Calculated band gap on the k-point mesh and maximum atomic spin moment of crystals of space group C2/c

Below are 9 crystals of space group C2/c. Their band gap on the k-point mesh and maximum atomic spin moment come from PBE+U calculations run in VASP. Zero stands for any gap under 0.1 eV.

| crystal | gap on the k-point mesh (eV) | max. spin moment of an atom (μB) |
|---|---|---|
| Li3Mn2F7 | 4.33 | 4.67 |
| K2V2O5F2 | 3.13 | 0.00 |
| Nb2Ni3O8 | 2.90 | 1.79 |
| VMnCrO4 | 1.85 | 4.57 |
| MgAl2Ni2O7 | 1.70 | 2.08 |
| Mn2AlF9 | 1.54 | 3.87 |
| LiTl2CoF6 | 1.33 | 3.25 |
| K2Fe3O4 | 1.27 | 3.70 |
| VAgGeO5 | 0.45 | 0.00 |

The 3 crystals that contain manganese have a mean maximum atomic spin moment of 4.37 μB, the others one of 1.80 μB. Sorted by band gap on the k-point mesh, the crystals show no clear pattern in their maximum atomic spin moments.